# Crystals that contain iodine: volume per atom, band gap and minimum optical phonon frequency

The following values are calculated, not measured: volume per atom, band gap and minimum optical phonon frequency for 7 crystals that contain iodine, obtained with WC in SIESTA 5.4.2. The mean atomic mass is not a result of the calculations. It follows directly from the formula.

```
crystal  structure  volume per atom (Å³)  band gap (eV)  min. optical phonon at Γ (cm⁻¹)  mean atomic mass (u)
CaMgAsI       Pmm2                35.695           1.12                               19                    67
SrCaPI      P4/mmm                30.190           0.00                              −34                    71
Zn2AsI         R3m                26.960           0.32                               42                    83
Na2PdI6      Fm-3m                35.385           0.00                              −50                   102
RbAgI2       P-3m1                36.054           2.22                               57                   112
Cs2IBr     Heusler                41.733           4.19                               57                   118
Cs2SnI6      Fm-3m                40.913           0.00                               13                   127
```

On the whole, the band gap follows the minimum optical phonon frequency: where the minimum optical phonon frequency is higher, the band gap is usually larger too. An exception is Zn2AsI: its minimum optical phonon frequency (42 cm⁻¹) is higher than that of CaMgAsI (19 cm⁻¹), yet its band gap (0.32 eV) is smaller than that of CaMgAsI (1.12 eV).

Any negative entry among the phonon frequencies represents an imaginary mode. Its presence means that this form of the structure is not stable.